Below are the formation energy and elastic constant C44 of 13 crystals that contain tantalum. None of these numbers are measured. They come from MACE-MPA-0 calculations done in MACE 0.3.16.

```
crystal,structure,formation energy (eV/atom),C44 (GPa)
TaRuPb2O6,P4/mmm,-1.7601,43
CaTaFe4,F-43m,0.1393,56
YTaMo4,F-43m,0.0833,57
HfTa2Nb2N5,I4mm,-1.1574,78
Ta3AlRu2,P4/mmm,-0.2764,81
ScTaZnRe,F-43m,-0.1723,82
TaAlCoRu,P4mm,-0.5205,95
Ta2VN3,P-62m,-0.9705,97
Li2TaAsO6,R3,-2.2278,127
TaVWSi6,I4mm,-0.4016,148
TiTaCo9W,P4mm,-0.1949,151
TiTaB2,R-3m,-0.5339,180
Ti2TaNbC4,P4/mmm,-0.7802,183
```

Looking at the formation energy, the range runs from −2.2278 eV/atom for Li2TaAsO6 up to 0.1393 eV/atom for CaTaFe4. I could not see any consistent connection between the formation energies and the elastic constants C44 in this set.